# Films that contain copper and their calculated surface energy and mean nearest-neighbour distance

The surface energy and mean nearest-neighbour distance of the 14 films that contain copper in the following table are calculated values, obtained with PET-OMat-S as implemented in UPET 0.3.1.

```
crystal,crystal structure,film,surface energy (J/m²),mean nearest-neighbour distance (Å)
Cu5Pt(10-10),P-3m1,6.8 Å,1.6,2.4980
GaCuTe2(11-20),R-3m,6.1 Å,0.3,2.6767
NiCu2(010),Immm,8.8 Å,1.9,2.4947
CuPt(10-10),R-3m,5.5 Å,1.8,2.5835
Cu2Pt(100),I4/mmm,4.1 Å,1.8,2.5034
InCuSe2(11-20),R3m,4.1 Å,0.2,2.4634
Al3CoCuRu(010),Amm2,4.1 Å,1.8,2.4854
CsCuO(100),Cmcm,8.9 Å,0.2,2.2460
AlCu3(100),Pmmn,4.2 Å,1.3,2.5851
CuW(100),P4/nmm,9.5 Å,2.4,2.4996
TiCu(001),P4/nmm,11.8 Å,2.4,2.5859
MnAl2Cu(110),P4/mmm,4.0 Å,1.5,2.5559
ScCu2PS2(100),I4/mmm,5.5 Å,0.6,2.2963
CoNiCu(010),Imm2,8.8 Å,2.2,2.4517
```

Across these entries, the mean nearest-neighbour distance does not follow the surface energy in any recognizable way.